Comparing minimum direct gaps among crystals that contain antimony

Using VASP with PBE+D3, the minimum direct gaps were calculated for 8 crystals that contain antimony, and the results are gathered in the table. All calculations start from structures that had already been relaxed with PBEsol. The mean atomic mass in the table requires no calculation, since it follows from the formula.

```
crystal	structure	mean atomic mass (u)	minimum direct gap (eV)
CaSb2O6	P-31m	42	3.16
Sr3SbCl3	Pm-3m	70	1.56
Sr2Ca2Sb2O	Imm2	74	0.95
Al3Ga2Sb5	C2	83	0.93
AlGa2Sb3	Imm2	89	0.51
InAlSb2	P3m1	96	0.47
AlIn2Sb3	Imm2	104	0.27
AlGaInSb3	Imm2	96	0.26
```

In this set the mean atomic mass and the minimum direct gap pull in opposite directions: where the mean atomic mass is higher, the minimum direct gap is mostly smaller. Still, there are departures from the trend, such as AlIn2Sb3 and AlGaInSb3. Here AlIn2Sb3 has the higher mean atomic mass, at 104 u against 96 u, while its minimum direct gap is larger, at 0.27 eV against 0.26 eV. The mean minimum direct gap is 0.49 eV among the 5 crystals that contain aluminium and 1.89 eV among the rest.